The table below lists the maximum zone-centre phonon frequency without LO shift, band gap, effective electron mass and mean nearest-neighbour distance of 19 crystals that contain oxygen, as they were calculated with PBEsol in VASP 6.6.1.

| crystal | max. phonon at Γ, no LO shift (cm⁻¹) | band gap (eV) | electron mass (mₑ) | mean nearest-neighbour distance (Å) |
|---|---|---|---|---|
| Na2InH4ClO4 (P4/nmm) | 3493.2 | 3.349 | 0.456 | 1.4102 |
| CdAgHCO3 (P-6m2) | 1717.4 | 1.564 | 0.360 | 1.6172 |
| SiP2O7 (P6_3/m) | 1260.1 | 6.000 | 0.540 | 1.5502 |
| V2Si2O7 (Fd-3m) | 914.7 | 0.578 | 1.279 | 1.8197 |
| Ca2TaAlO6 (Fm-3m) | 913.2 | 3.536 | 0.728 | 2.0488 |
| TiGe2SnO6 (P4mm) | 868.1 | 1.074 | 0.474 | 1.9741 |
| Na2MoSnO6 (R-3) | 863.7 | 2.329 | 0.778 | 2.0117 |
| ZrSi2GeO8 (C2/m) | 849.3 | 2.958 | 0.831 | 1.8285 |
| Ti3GeO8 (P2/m) | 799.0 | 1.573 | 0.779 | 1.9208 |
| BaZr2PbO6 (Cm) | 718.4 | 3.415 | 0.673 | 2.1528 |
| BaZr2SnO6 (Amm2) | 716.7 | 3.055 | 0.657 | 2.1334 |
| NaLiAl2O4 (C2/m) | 687.0 | 5.509 | 0.436 | 1.9885 |
| LiAlO2 (I4_1/amd) | 632.5 | 5.979 | 0.450 | 1.9002 |
| Ca6TiO8 (Fm-3m) | 574.8 | 3.485 | 1.305 | 2.1856 |
| Mg2ZnCdO4 (P4mm) | 565.7 | 0.603 | 0.244 | 2.0945 |
| ZnPb2O3 (C2/m) | 529.3 | 1.787 | 0.719 | 2.1012 |
| Ba2Bi2Se3O2 (C2/m) | 525.5 | 1.268 | 0.331 | 2.4882 |
| Sr2CaO3 (P-3m1) | 467.0 | 3.195 | 0.513 | 2.4939 |
| Ba3TeO2 (I4/mmm) | 330.9 | 1.223 | 0.298 | 2.7026 |

The maximum zone-centre phonon frequency without LO shift and the mean nearest-neighbour distance largely ran against each other: a higher maximum zone-centre phonon frequency without LO shift usually came with a smaller mean nearest-neighbour distance. An exception was found in Ca2TaAlO6 and LiAlO2. Although the maximum zone-centre phonon frequency without LO shift was higher for Ca2TaAlO6 (913.2 cm⁻¹) than for LiAlO2 (632.5 cm⁻¹), the mean nearest-neighbour distance of Ca2TaAlO6 was larger: 2.0488 Å against 1.9002 Å. The highest maximum zone-centre phonon frequency without LO shift in the table was that of Na2InH4ClO4, 3493.2 cm⁻¹, and the lowest was that of Ba3TeO2, 330.9 cm⁻¹.

Band gaps calculated with PBEsol are usually smaller than measured ones.